This table holds the degree of spin polarisation near the Fermi level, volume per atom, net spin moment per atom and density of 18 crystals that contain cobalt, calculated with RPBE in SIESTA 5.4.2.

| crystal | degree of spin polarisation (%) | volume per atom (Å³) | net moment per atom (μB) | density (g/cm³) |
|---|---|---|---|---|
| BaCo2As2 (I4/mmm) | 29.9 | 20.82 | 0.24 | 6.5 |
| Zr3CoPd2Ge3 (Amm2) | 27.4 | 17.36 | 0.08 | 8.1 |
| LaCo5 (P6/mmm) | 80.2 | 14.88 | 1.20 | 8.1 |
| AlCoAgIr (F-43m) | 70.0 | 14.68 | 0.36 | 10.9 |
| CoPd4PtSi3 (Pm) | 52.1 | 14.40 | 0.13 | 9.8 |
| CoPt (CsCl type) | 88.3 | 14.15 | 1.18 | 14.9 |
| Co4AgRh (P-6) | 68.3 | 13.20 | 1.34 | 9.4 |
| Fe2CoPd (P4/mmm) | 56.3 | 13.13 | 1.99 | 8.8 |
| AlCoNiIr (F-43m) | 55.7 | 12.81 | 0.57 | 10.9 |
| Co2Ni2PtSi3 (Pm) | 22.0 | 12.72 | 0.19 | 8.4 |
| Co3Pd (Cmmm) | 77.5 | 12.50 | 1.43 | 9.4 |
| Co3Ir (Cmmm) | 56.7 | 12.30 | 1.38 | 12.5 |
| Co3Rh (Cmmm) | 62.0 | 12.25 | 1.49 | 9.5 |
| Co3Ru (Cmmm) | 41.5 | 12.12 | 1.39 | 9.5 |
| FeCo2Ni (P4/mmm) | 75.2 | 11.57 | 1.71 | 8.3 |
| Co3Cu (Cmmm) | 73.1 | 11.50 | 1.29 | 8.7 |
| MnCoO2 (R-3m) | 100.0 | 10.53 | 0.50 | 5.8 |
| CoNiO2 (R-3m) | 99.9 | 9.61 | 0.25 | 6.5 |

CoPt has the highest density in the table, 14.9 g/cm³, and MnCoO2 has the lowest density, 5.8 g/cm³. In this set, knowing the net spin moment per atom of a crystal tells me little about its density.

Among the entries, 3 crystals contain iridium. Their mean density is 11.4 g/cm³, while the others average 8.8 g/cm³. LaCo5 and CoPt have nearly the same net spin moment per atom (1.20 μB and 1.18 μB) but clearly different densities: 8.1 g/cm³ and 14.9 g/cm³. The densities are RPBE values. Because RPBE usually gives slightly larger volumes than measured, they are probably slightly low.